Crystals of space group C2: mean nearest-neighbour distance and formation energy

This entry collects mean nearest-neighbour distance and formation energy of 20 crystals of space group C2. We calculated everything with PET-OMat-S, using UPET 0.3.1.

```
crystal,mean nearest-neighbour distance (Å),formation energy (eV/atom)
CsGeI2Br,3.127,-1.0042
K6HS2Cl,2.887,-0.9681
In4NiAuSn4,2.739,-0.1098
TaInAs,2.696,0.0608
Al3GaOs2,2.598,-0.4372
TaAl2W3Mo2,2.577,-0.1087
Al3InAg4Se8,2.497,-0.5718
In2Cu2Te3S,2.488,-0.3174
Zn2Sn2As3P,2.479,-0.1880
CoCu2SnSe4,2.430,-0.2382
Co4Ag,2.424,0.2461
HfCoNiSi2,2.367,-0.7420
Ga2Cu2SeS3,2.325,-0.5495
Ta2W2MoN5,2.208,-0.6631
Y3ScAl2N6,2.172,-1.4167
Li6HS2Cl,2.124,-1.1568
Mg3Zn3Ga4N8,1.997,-0.2931
Cu6HS2Cl,1.964,-0.1338
SiC,1.797,0.4470
AlBN2,1.560,-1.1199
```

Mean nearest-neighbour distance and formation energy look unrelated in this set, at least as far as we can tell from the table. Splitting the table: the 4 crystals that contain nitrogen average -0.8732 eV/atom in formation energy, the rest -0.3607 eV/atom.

One caveat: calculations of this type can't tell whether all of these crystals can be made, and some are only on paper.